Using Quantum ESPRESSO at the PBEsol level, we calculated the volume per atom, minimum optical phonon frequency and density of 12 crystals of two elements. The values are listed below.

| crystal | structure | volume per atom (Å³) | min. optical phonon at Γ (cm⁻¹) | density (g/cm³) |
|---|---|---|---|---|
| TiH2 | I4/mmm | 7.0 | 1144.89 | 3.97 |
| SiGe7 | P3m1 | 22.4 | 48.97 | 4.98 |
| Mg3Sb2 | P-3m1 | 25.7 | 74.13 | 4.08 |
| FeSe2 | Pnnm | 15.9 | 150.38 | 7.46 |
| CaBr2 | fluorite | 29.1 | 120.75 | 3.81 |
| AlH3 | R-3c | 8.0 | 286.34 | 1.55 |
| SiS2 | P6_222 | 26.0 | -58.16 | 1.96 |
| PdSi2 | I4/mcm | 14.7 | 77.80 | 6.13 |
| Mg4N | Pm-3m | 16.9 | 206.23 | 2.19 |
| TiIr3 | Cu3Au type | 14.1 | 133.46 | 18.41 |
| FeNi3 | Cu3Au type | 10.6 | 211.45 | 9.08 |
| Zr2Ag | I4/mmm | 20.6 | 119.78 | 7.81 |

CaBr2 has the largest volume per atom in the table, at 29.1 Å³, whereas the smallest volume per atom belongs to TiH2, at 7.0 Å³. On the whole, the volume per atom is smaller where the minimum optical phonon frequency is higher. CaBr2 and SiGe7 go against this tendency. The minimum optical phonon frequency is higher for CaBr2 (120.75 cm⁻¹) than for SiGe7 (48.97 cm⁻¹), whereas the volume per atom of CaBr2, 29.1 Å³, is larger than that of SiGe7, 22.4 Å³.

In the table of phonon frequencies, a negative value is the usual way of writing an imaginary frequency. An imaginary frequency means that the structure is not stable in this form.